The table lists the calculated Debye temperature and density of 13 crystals of two elements, obtained with PBE in the unnamed code.

| crystal | elastic Debye temperature (K) | density (g/cm³) |
|---|---|---|
| BaCa5 (C2/m) | 175.29 | 2.06 |
| Si2B13 (R-3m) | 1084.16 | 2.41 |
| BN (wurtzite) | 1890.04 | 3.45 |
| ZnS (P6_3mc) | 350.96 | 4.01 |
| Ga2S3 (R-3c) | 319.60 | 4.18 |
| Ge3Sn (P-4m2) | 281.27 | 5.19 |
| Tl2Te5 (I4/m) | 95.63 | 6.58 |
| InN (zinc blende) | 367.97 | 6.65 |
| YIn3 (Cu3Au type) | 213.82 | 7.15 |
| NbMo5 (P2/m) | 436.27 | 9.83 |
| WGe2 (I4/mmm) | 442.36 | 11.80 |
| AuPd3 (Cu3Au type) | 247.52 | 13.44 |
| FePt3 (Cu3Au type) | 290.24 | 17.79 |

The highest density, 17.79 g/cm³, belongs to FePt3, the lowest, 2.06 g/cm³, to BaCa5. The Debye temperature of these crystals shows no clear dependence on their density.